Using SIESTA at the LDA level, we obtain the minimum direct gaps of 6 crystals of space group R-3m, listed in the table. A relaxation with PBEsol precedes these calculations and fixes the structures. We compute the mean atomic mass from the formula rather than from the simulations.

| crystal | mean atomic mass (u) | minimum direct gap (eV) |
|---|---|---|
| GaAl3N4 | 25.84 | 3.685 |
| Ca3Zn2O5 | 33.10 | 3.102 |
| Zr2Hf2SnO10 | 54.54 | 3.030 |
| YSc2Ga2N5 | 38.83 | 1.476 |
| Pb5Te2S3 | 138.74 | 0.398 |
| Pb2SeS | 131.36 | 0.252 |

The minimum direct gap spans from 0.252 eV for Pb2SeS to 3.685 eV for GaAl3N4. The table shows a tendency for the minimum direct gap to decrease as the mean atomic mass increases. Zr2Hf2SnO10 departs from this tendency. Its mean atomic mass is higher than that of YSc2Ga2N5 (54.54 u against 38.83 u), but its minimum direct gap is larger (3.030 eV against 1.476 eV).